**Poisson's ratio, elastic constant C12 and transverse speed of sound for a set of crystals that contain sulfur**

The following table contains the Poisson's ratio, elastic constant C12 and transverse speed of sound of 12 crystals that contain sulfur. All values are calculated, using PBE in VASP.

| crystal | structure | Poisson's ratio | C12 (GPa) | transverse speed of sound (km/s) |
|---|---|---|---|---|
| Zr2SN2 | P6_3/mmc | 0.306 | 142 | 3.60 |
| SiS2 | I-42d | 0.196 | -3 | 2.92 |
| BaMgS2 | R-3m | 0.309 | 43 | 2.48 |
| MgZn2HgS4 | P3m1 | 0.333 | 45 | 2.25 |
| PbSnS2 | R-3m | 0.255 | 27 | 2.23 |
| Mg4TeSe2S | P3m1 | 0.344 | 35 | 2.20 |
| Cd2SeS | R-3m | 0.303 | 47 | 2.19 |
| CdSnSeS | P4/mmm | 0.297 | 53 | 2.13 |
| Be2Hg2SeS3 | P3m1 | 0.322 | 40 | 2.04 |
| MgHgS2 | P3m1 | 0.354 | 45 | 1.88 |
| MgZn2Hg3S6 | P3m1 | 0.345 | 44 | 1.88 |
| ScGaAu2S4 | P-3m1 | 0.358 | 33 | 1.85 |

The highest transverse speed of sound in the table belongs to Zr2SN2, at 3.60 km/s. The lowest belongs to ScGaAu2S4, at 1.85 km/s. The transverse speed of sound and the Poisson's ratio tend to move in opposite directions: where the transverse speed of sound is higher, the Poisson's ratio is mostly lower.

The tendency does not hold for MgZn2HgS4 and CdSnSeS. Although the transverse speed of sound of MgZn2HgS4 is higher (2.25 km/s, compared with 2.13 km/s), its Poisson's ratio of 0.333 is higher than the 0.297 of CdSnSeS. Another exception concerns Zr2SN2 and PbSnS2. Of the two, Zr2SN2 has the higher transverse speed of sound, 3.60 km/s as opposed to 2.23 km/s. Its Poisson's ratio, however, is higher than that of PbSnS2, at 0.306 against 0.255.